Calculations with LDA in FLEUR MaX-R8.1 supplied the minimum direct gaps shown below for 12 crystals of three elements. The calculations start from structures relaxed beforehand with PBE+D3(BJ). The mean atomic mass requires no calculation beyond the formula itself.

```
crystal         mean atomic mass (u)  minimum direct gap (eV)
TaSbC2 (R3m)                      82                      1.4
VBiC2 (R3m)                       71                      0.7
ScAgBr4 (P2/m)                    79                      1.3
MoAsF (R3m)                       63                      1.3
CdPbTe2 (R3m)                    144                      0.8
WMoS4 (P-3m1)                     68                      1.5
WMoS4 (Pmma)                      68                      1.4
YCuCl4 (P2/m)                     49                      1.2
Al2SeS (P-6m2)                    41                      2.2
Bi3SbS6 (R3m)                     94                      0.3
YScO3 (P3m1)                      36                      3.9
InAgI4 (P2/m)                    122                      0.7
```

On the whole, the mean atomic mass is lower where the minimum direct gap is larger. The tendency does not hold for TaSbC2 and YCuCl4. With a minimum direct gap of 1.4 eV, TaSbC2 exceeds YCuCl4 (1.2 eV), while its mean atomic mass of 82 u is higher than the 49 u of YCuCl4. The minimum direct gap ranges from 0.3 eV for Bi3SbS6 to 3.9 eV for YScO3.